### Calculated maximum zone-centre phonon frequency without LO shift, linear thermal expansion coefficient at 300 K, elastic constant C12 and heat capacity at 300 K of crystals with the half-Heusler structure

This brief covers 16 crystals with the half-Heusler structure. Their maximum zone-centre phonon frequency without LO shift, linear thermal expansion coefficient at 300 K, elastic constant C12 and heat capacity at 300 K, as listed in the table, were calculated with PET-OMAD-S in UPET.

| crystal | max. phonon at Γ, no LO shift (cm⁻¹) | linear thermal expansion at 300 K (×10⁻⁶/K) | C12 (GPa) | isobaric heat capacity at 300 K (J/(K·mol of atoms)) |
|---|---|---|---|---|
| LiMgN | 493.1 | 13 | 19.8 | 18.5 |
| LiMgP | 342.5 | 16 | 24.8 | 21.9 |
| LiMgAs | 317.7 | 15 | 30.1 | 22.8 |
| LiMgSb | 273.0 | 16 | 23.6 | 23.4 |
| HfPtSi | 266.2 | 7 | 124.3 | 23.4 |
| TaFeSb | 260.7 | 8 | 91.3 | 23.5 |
| MgCuSn | 229.5 | 17 | 44.3 | 24.3 |
| ZrPdGe | 213.4 | 8 | 108.5 | 23.8 |
| ScAuSn | 209.6 | 11 | 73.8 | 24.2 |
| ScAgSn | 205.0 | 12 | 65.0 | 24.3 |
| YNiBi | 185.8 | 12 | 41.7 | 24.5 |
| CaAuBi | 182.1 | 17 | 38.6 | 24.9 |
| MgAgSb | 178.1 | 20 | 58.2 | 24.9 |
| HfPdPb | 175.6 | 11 | 86.5 | 24.6 |
| LuPdSb | 151.8 | 13 | 62.1 | 24.8 |
| InNiBi | 148.9 | 14 | 49.1 | 24.8 |

The highest maximum zone-centre phonon frequency without LO shift in the table belongs to LiMgN (493.1 cm⁻¹). The lowest belongs to InNiBi (148.9 cm⁻¹). In general, the heat capacity at 300 K is lower where the maximum zone-centre phonon frequency without LO shift is higher, although the trend is not strict. The tendency does not hold for CaAuBi compared with HfPdPb. Although the maximum zone-centre phonon frequency without LO shift of CaAuBi is higher, 182.1 cm⁻¹ as opposed to 175.6 cm⁻¹, its heat capacity at 300 K of 24.9 J/(K·mol of atoms) is higher than the 24.6 J/(K·mol of atoms) of HfPdPb. Along LiMgN 493.1 cm⁻¹, LiMgP 342.5 cm⁻¹, LiMgAs 317.7 cm⁻¹, LiMgSb 273.0 cm⁻¹, the maximum zone-centre phonon frequency without LO shift declines consistently as the varying element descends its group. For the 4 crystals that contain lithium, the maximum zone-centre phonon frequency without LO shift averages 356.6 cm⁻¹. The remaining crystals average 200.6 cm⁻¹.